### Calculated surface energy and mean nearest-neighbour distance of films that contain platinum

The table below covers 10 films that contain platinum. For each one it gives the surface energy and mean nearest-neighbour distance as I computed them with EAM in LAMMPS.

| crystal | crystal structure | film | surface energy (J/m²) | mean nearest-neighbour distance (Å) |
|---|---|---|---|---|
| CuAu2Pt3(100) | C2/m | 17.3 Å | 1.88 | 2.666 |
| Pd3Pt2(010) | Immm | 7.9 Å | 1.90 | 2.698 |
| Fe2PdPt(110) | Pmmm | 8.7 Å | 2.00 | 2.542 |
| FeNi2Pt2(10-11) | R-3m | 9.1 Å | 2.18 | 2.489 |
| Co2Ni2Pt(11-20) | R3m | 5.1 Å | 2.32 | 2.469 |
| NiCu2Pt(010) | C2/m | 7.9 Å | 2.36 | 2.497 |
| CoPt(101) | P4/mmm | 13.1 Å | 2.41 | 2.583 |
| Pd2Pt7(0001) | P-31m | 13.5 Å | 2.42 | 2.722 |
| Ni3CuPt2(001) | P2/m | 6.2 Å | 2.56 | 2.494 |
| FeCo2Pt3(110) | P4/mmm | 3.8 Å | 2.69 | 2.550 |

The mean nearest-neighbour distance ranges from 2.469 Å for Co2Ni2Pt(11-20) up to 2.722 Å for Pd2Pt7(0001). In this set, the mean nearest-neighbour distance and the surface energy don't seem to be connected in any obvious way.